## Calculated band gap, effective electron mass and effective hole mass of crystals of four elements

We calculate the band gap, effective electron mass and effective hole mass of 13 crystals of four elements with PBEsol+D3 in GPAW 26.7.0, and the following table reports the results. The crystal structures used here come from an earlier relaxation with r2SCAN.

| crystal | band gap (eV) | electron mass (mₑ) | hole mass (mₑ) |
|---|---|---|---|
| ZnBeSn2As4 (I-4) | 0.36 | 0.03 | 0.073 |
| Cd6TeSe4S (Cm) | 0.32 | 0.05 | 0.165 |
| BeCd4Te3Se2 (Cm) | 0.54 | 0.07 | 0.188 |
| Al3GaSb3P (Pm) | 0.38 | 0.21 | 0.196 |
| MgZn3Te2Se2 (P3m1) | 0.40 | 0.09 | 0.248 |
| ZnCdSeS (P3m1) | 0.67 | 0.10 | 0.288 |
| Al3BAsP3 (Pmm2) | 0.78 | 0.37 | 0.309 |
| Cs2AgSbCl6 (Fm-3m) | 1.19 | 0.34 | 0.394 |
| Zn2CdHgS4 (P3m1) | 0.58 | 0.10 | 0.402 |
| Be2InCuS4 (I-42m) | 1.52 | 0.24 | 0.516 |
| AlAgSeS (I2_12_12_1) | 1.43 | 0.17 | 0.985 |
| Zn2PHO5 (P-1) | 3.36 | 0.42 | 2.977 |
| Ga8GeSnO16 (P-1) | 2.15 | 0.25 | 3.042 |

The effective hole mass spans a range from 0.073 mₑ for ZnBeSn2As4 to 3.042 mₑ for Ga8GeSnO16. On the whole, the band gap grows with the effective hole mass, although the trend admits exceptions. One exception concerns Zn2CdHgS4 and Al3BAsP3: Zn2CdHgS4 has the larger effective hole mass, 0.402 mₑ compared with 0.309 mₑ, but its band gap, 0.58 eV, is smaller than the 0.78 eV of Al3BAsP3.

The band gaps from PBEsol+D3 tend to be smaller than those found by measurement.